**Crystals of four elements: volume per atom, density and formation energy**

This table gives calculated values of the volume per atom, density and formation energy for 7 crystals of four elements. The calculations used PBEsol as implemented in VASP.

| crystal | volume per atom (Å³) | density (g/cm³) | formation energy (eV/atom) |
|---|---|---|---|
| ZrVCo6Ge5 (P-6m2) | 12.623 | 8.69 | -0.372 |
| Zr8SiCN6 (C2/m) | 12.791 | 6.93 | -1.436 |
| Y6ScAlN8 (C2/m) | 13.195 | 5.64 | -1.738 |
| NaLa2TaO6 (P2_1/c) | 13.713 | 7.00 | -3.171 |
| La2LuScO6 (Pm) | 15.975 | 6.17 | -3.566 |
| GaB3SbAs3 (Pmm2) | 16.760 | 5.56 | 0.130 |
| Cu2ZnSnS4 (Pmn2_1) | 19.432 | 4.69 | -0.481 |

The density and the volume per atom broadly move in opposite directions: where the density is higher, the volume per atom is mostly smaller. One counterexample is NaLa2TaO6, whose density of 7.00 g/cm³ is higher than that of Zr8SiCN6 (6.93 g/cm³), although its volume per atom, 13.713 Å³, is larger than the 12.791 Å³ of Zr8SiCN6.

Density is the mean atomic mass divided by the volume per atom. With the mass in u and the volume in Å³, multiplying the quotient by 1.6605 gives the density in g/cm³. The density ranges from 4.69 g/cm³ for Cu2ZnSnS4 to 8.69 g/cm³ for ZrVCo6Ge5. For Y6ScAlN8 the density is 5.64 g/cm³ and for GaB3SbAs3 it is 5.56 g/cm³, almost the same. Their volume per atom, at 13.195 Å³ and 16.760 Å³, is clearly different.